The table covers 11 platinum vacancies. Their outward shift of the neighbours and gap between filled and empty levels were not measured but calculated, using r2SCAN as implemented in VASP.

| crystal | crystal structure | defect | mean outward shift of neighbours (Å) | gap between filled and empty levels (eV) |
|---|---|---|---|---|
| Li2PtH4 | I4/mmm | Pt vacancy, cell of 27 atoms | -0.36 | 1.61 |
| Ti4PdPt3Ge4 | P-43m | Pt vacancy, cell of 23 atoms | -0.14 | 0.57 |
| ScPtSb | half-Heusler | Pt vacancy, cell of 23 atoms | -0.07 | 0.32 |
| YPtBi | half-Heusler | Pt vacancy, cell of 23 atoms | -0.05 | 0.00 |
| PtP2 | Pa-3 | Pt vacancy, cell of 23 atoms | -0.05 | 0.00 |
| HfPtSi | Pnma | Pt vacancy, cell of 23 atoms | -0.04 | 0.00 |
| PtO2 | Pnnm | Pt vacancy, cell of 23 atoms | -0.03 | 0.00 |
| ZnPt3O6 | Cmmm | Pt vacancy (4-fold site), cell of 29 atoms | -0.02 | 0.00 |
| K2PtC2 | P-3m1 | Pt vacancy, cell of 29 atoms | 0.00 | 1.18 |
| Na2PtC2 | P-3m1 | Pt vacancy, cell of 29 atoms | 0.00 | 0.65 |
| PtTe2 | Pa-3 | Pt vacancy, cell of 23 atoms | 0.01 | 0.00 |

Across these crystals, the outward shift of the neighbours and the gap between filled and empty levels varied without any clear relation to each other. The largest outward shift of the neighbours in the table belonged to the Pt vacancy in PtTe2 (0.01 Å), the smallest to the Pt vacancy in Li2PtH4 (-0.36 Å).